Density of states near the Fermi level, outward shift of the neighbours and maximum shift of a host atom for point defects in crystals that contain platinum

Quantum ESPRESSO 7.5 calculations with PBE give the density of states near the Fermi level, outward shift of the neighbours and maximum shift of a host atom listed here for 7 point defects in crystals that contain platinum.

```
crystal      crystal structure                                      defect  DOS within 0.4 eV of the Fermi level (states/eV per atom)  mean outward shift of neighbours (Å)  max. shift of a host atom (Å)
CuPt                      R-3m         Pt-on-Cu antisite, cell of 32 atoms                                                       0.60                                 0.025                          0.051
PdPtSi            half-Heusler                Pt vacancy, cell of 23 atoms                                                       0.42                                 0.024                          0.058
MnPt                    P4/mmm                Mn vacancy, cell of 31 atoms                                                       0.57                                -0.024                          0.049
PtSn                 NiAs type                Pt vacancy, cell of 31 atoms                                                       0.41                                -0.056                          0.081
Pd3Pt3Si2Ge              P-62m                Si vacancy, cell of 26 atoms                                                       0.36                                -0.056                          0.154
Al3CuPt                   P3m1                Pt vacancy, cell of 29 atoms                                                       0.23                                -0.065                          0.159
PdPt3Si2                  C222  Pt vacancy (site 2 of 3), cell of 23 atoms                                                       0.35                                -0.077                          0.085
```

- Of all crystals here, the Pt-on-Cu antisite in CuPt has the highest density of states near the Fermi level and the Pt vacancy in Al3CuPt the lowest.
- The maximum shift of a host atom and the density of states near the Fermi level tend to move in opposite directions: a larger maximum shift of a host atom mostly comes with a lower density of states near the Fermi level.
- Compare the Pt-on-Cu antisite in CuPt and the Mn vacancy in MnPt: the maximum shift of a host atom is larger for the Pt-on-Cu antisite in CuPt (0.051 Å, against 0.049 Å), but the density of states near the Fermi level is higher (0.60 states/eV per atom, against 0.57 states/eV per atom).